**Films with (100) faces that contain oxygen: calculated band gap, electron affinity and ionisation energy**

For 9 films with (100) faces that contain oxygen, the band gap, electron affinity and ionisation energy were calculated with HSE06@PBE in GPAW. The values are collected in the following table. The geometries had been optimized with PBEsol prior to the calculations reported here.

```json
[
  {"crystal": "AlPO4(100)", "crystal structure": "I-4", "film": "7.6 Å", "band gap (eV)": 5.598, "electron affinity (eV)": 4.18, "ionisation energy (eV)": 9.77},
  {"crystal": "CdSO4(100)", "crystal structure": "Pmn2_1", "film": "6.5 Å", "band gap (eV)": 4.866, "electron affinity (eV)": 4.08, "ionisation energy (eV)": 8.95},
  {"crystal": "SiO2(100)", "crystal structure": "P4_32_12", "film": "10.1 Å", "band gap (eV)": 4.252, "electron affinity (eV)": 3.96, "ionisation energy (eV)": 8.21},
  {"crystal": "YNbO4(100)", "crystal structure": "P2_1", "film": "10.2 Å", "band gap (eV)": 4.660, "electron affinity (eV)": 3.32, "ionisation energy (eV)": 7.98},
  {"crystal": "HfSiO4(100)", "crystal structure": "Pmn2_1", "film": "4.5 Å", "band gap (eV)": 4.685, "electron affinity (eV)": 3.01, "ionisation energy (eV)": 7.69},
  {"crystal": "CsCNO(100)", "crystal structure": "Pnma", "film": "3.9 Å", "band gap (eV)": 5.708, "electron affinity (eV)": 1.15, "ionisation energy (eV)": 6.86},
  {"crystal": "K2HgO2(100)", "crystal structure": "I4/mmm", "film": "7.8 Å", "band gap (eV)": 2.749, "electron affinity (eV)": 1.35, "ionisation energy (eV)": 4.10},
  {"crystal": "RbNaLi2O2(100)", "crystal structure": "Pmn2_1", "film": "3.4 Å", "band gap (eV)": 2.850, "electron affinity (eV)": 1.22, "ionisation energy (eV)": 4.07},
  {"crystal": "Ca4SbPO(100)", "crystal structure": "I4mm", "film": "9.1 Å", "band gap (eV)": 0.713, "electron affinity (eV)": 2.16, "ionisation energy (eV)": 2.87}
]
```

With 4.18 eV, the electron affinity of AlPO4(100) is the largest in the table. That of CsCNO(100), 1.15 eV, is the smallest. A crystal with a higher ionisation energy usually also has a larger electron affinity, with some exceptions. One counterexample is CsCNO(100), whose ionisation energy of 6.86 eV is higher than that of Ca4SbPO(100) (2.87 eV). Its electron affinity of 1.15 eV is nevertheless smaller than the 2.16 eV found for Ca4SbPO(100).